Table of band gaps for crystals of space group P-4m2 that contain sulfur

For 9 crystals of space group P-4m2 that contain sulfur, the table gives band gaps as calculated with G0W0@PBE in VASP 6.6.1. Relaxation of the structures was done separately, with PBE. The mean atomic mass follows directly from each formula.

| crystal | mean atomic mass (u) | band gap (eV) |
|---|---|---|
| Be2SeS | 32.26 | 3.68 |
| MgZnS2 | 38.45 | 3.84 |
| Be2TeS | 44.42 | 2.69 |
| Zr3HfS8 | 59.05 | 1.50 |
| HfTiS4 | 59.10 | 0.98 |
| Hf3TiS8 | 69.98 | 1.06 |
| ZrHf3S8 | 73.60 | 1.26 |
| Cd2SeS | 83.96 | 1.29 |
| Cd2TeS | 96.12 | 0.98 |

The mean band gap is 1.20 eV among the 4 crystals that contain hafnium and 2.50 eV among the rest. The band gap mostly falls as the mean atomic mass rises: a higher mean atomic mass tends to mean a smaller band gap. Exceptions exist. For Cd2SeS, the mean atomic mass is 83.96 u and the band gap 1.29 eV, for HfTiS4 they are 59.10 u and 0.98 eV, so the mean atomic mass of Cd2SeS is higher while its band gap is larger.